# Calculated work function, band gap and surface energy of films with (11-20) faces

The following table gives calculated values for 13 films with (11-20) faces. The work function, band gap and surface energy were computed with PBEsol, and all runs were performed with GPAW.

```
crystal,crystal structure,film,work function (eV),band gap (eV),surface energy (J/m²)
Al3NiCu(11-20),P3m1,6.1 Å,4.651,0.0,1.57
NbSiC2(11-20),P6_3mc,4.8 Å,4.079,0.0,1.85
BaSi2(11-20),CdI2 type,10.1 Å,3.151,0.0,0.57
Ti4AlCdC2(11-20),P-6m2,6.1 Å,3.351,0.0,2.44
Si3C(11-20),P3m1,5.1 Å,5.143,0.0,1.05
PtRh(11-20),R-3m,8.2 Å,5.146,0.0,2.48
MnCdTe2(11-20),P-3m1,6.2 Å,4.796,0.0,0.44
ZnCo(11-20),WC type,7.7 Å,4.362,0.0,1.80
GeSiC2(11-20),R3m,6.3 Å,4.764,0.0,2.02
TiSi3C4(11-20),P3m1,4.7 Å,4.780,0.0,2.62
TiNb4AlC2(11-20),P-6m2,4.6 Å,3.712,0.0,2.75
AuSnBi(11-20),P3m1,4.2 Å,4.445,0.0,0.62
Co2NiSiGe(11-20),P3m1,5.7 Å,4.921,0.0,2.00
```

Among all entries, the surface energy is highest for TiNb4AlC2(11-20), with 2.75 J/m², and lowest for MnCdTe2(11-20), with 0.44 J/m². The values of work function and surface energy do not appear to be related in any systematic way here. Averaged over the 3 crystals that contain titanium, the surface energy is 2.60 J/m². For the remaining crystals the mean is 1.44 J/m².